For 15 crystals that contain phosphorus I computed the volume per atom, band gap and density using PBE as implemented in VASP 6.6.1. The values are collected below. Unlike the other columns, the mean atomic mass needs no calculation, since the formula fixes it. As a rule, band gaps from PBE fall short of the measured ones.

| crystal | structure | volume per atom (Å³) | band gap (eV) | density (g/cm³) | mean atomic mass (u) |
|---|---|---|---|---|---|
| SnPN3 | Amm2 | 14.078 | 1.34 | 4.522 | 38.34 |
| Al5InAs2P4 | Cm | 22.567 | 1.10 | 3.210 | 43.62 |
| Al3Ga2InP6 | Cm | 21.679 | 1.55 | 3.326 | 43.42 |
| Al2GaInAsP3 | Ima2 | 22.800 | 1.22 | 3.699 | 50.79 |
| CdGePN | P3m1 | 18.770 | 0.37 | 5.088 | 57.51 |
| HgRuP2 | R3m | 21.171 | 0.00 | 7.130 | 90.90 |
| CaEuMn4P4 | P2/m | 17.001 | 0.00 | 5.232 | 53.57 |
| MnRuP2 | Pmc2_1 | 12.435 | 0.00 | 7.276 | 54.49 |
| In4Sb2AsP | R3m | 32.160 | 0.00 | 5.219 | 101.09 |
| In4SbAs2P | R3m | 30.465 | 0.00 | 5.191 | 95.23 |
| ScPO4 | I-4 | 22.092 | 5.14 | 1.753 | 23.32 |
| Ga5Sb4P | Imm2 | 27.978 | 0.00 | 5.144 | 86.66 |
| AlGa3P4 | Pmm2 | 20.855 | 1.62 | 3.583 | 45.01 |
| AlGa5P6 | Pm | 20.850 | 1.59 | 3.726 | 46.79 |
| Ba4Zn2Bi2AsP | Cm | 34.283 | 0.40 | 5.831 | 120.39 |

- The 3 crystals that contain antimony have a mean band gap of 0.00 eV, the others one of 1.19 eV.
- Crystals with a larger band gap mostly have a lower density, though not without exceptions.
- AlGa5P6 does not fit this: its band gap is larger than that of Al5InAs2P4 (1.59 eV against 1.10 eV), yet its density is higher (3.726 g/cm³ against 3.210 g/cm³).
- Ba4Zn2Bi2AsP and Ga5Sb4P are another exception: Ba4Zn2Bi2AsP has the larger band gap (0.40 eV against 0.00 eV), yet its density is higher (5.831 g/cm³ against 5.144 g/cm³).